# Crystals of space group R-3m that contain antimony: density and elastic constant C13

This table covers 11 crystals of space group R-3m that contain antimony. For each one it gives the density and elastic constant C13. We calculated these with PET-OMat-S, using UPET.

| crystal | density (g/cm³) | C13 (GPa) |
|---|---|---|
| AuSbO2 | 8.2 | 83.18 |
| HgSbS2 | 6.7 | 38.51 |
| Sn6SbAs3 | 5.4 | 25.81 |
| SrHfSb2 | 7.0 | 42.72 |
| AuSbS2 | 7.6 | 53.06 |
| Na4HgSb2 | 3.7 | 4.80 |
| Mn2InNi4Sb | 8.7 | 80.79 |
| La2BiSb | 7.0 | 38.01 |
| Mg2SbBr | 3.8 | 16.30 |
| Ni3Sb | 8.5 | 133.08 |
| SnSb2Te2Se2 | 6.3 | 37.10 |

The highest elastic constant C13 belongs to Ni3Sb, with 133.08 GPa. The lowest elastic constant C13 belongs to Na4HgSb2, with 4.80 GPa. The density and the elastic constant C13 tend to rise together. A crystal with a higher density usually has a higher elastic constant C13 too. Mn2InNi4Sb and AuSbO2 go against this trend. The density of Mn2InNi4Sb is higher (8.7 g/cm³ against 8.2 g/cm³). But its elastic constant C13 is lower (80.79 GPa against 83.18 GPa).